Calculated with mTASK in VASP, the minimum direct gaps of 8 crystals that contain zinc are summarized in the following table. Each structure had been relaxed with HSE06 before the present calculations. Mean atomic masses were taken from the formulas and are not results of the calculations.

```
crystal    structure  mean atomic mass (u)  minimum direct gap (eV)
Zn2SiO4         Cmmm                    32                     3.60
Zn2GeO4         Cmmm                    38                     2.77
ZnO         wurtzite                    41                     2.13
Zn2SnO4         Cmmm                    45                     2.47
ZnSnO3           R-3                    46                     3.28
Zn3P2       P4_2/nmc                    52                     1.11
Cu2ZnSnS4        I-4                    55                     1.08
Zn2PbO4         Cmmm                    57                     1.24
```

Crystals with a larger minimum direct gap tend to have a lower mean atomic mass. Exceptions do occur. ZnSnO3 has a larger minimum direct gap than ZnO (3.28 eV against 2.13 eV), yet its mean atomic mass is higher (46 u against 41 u).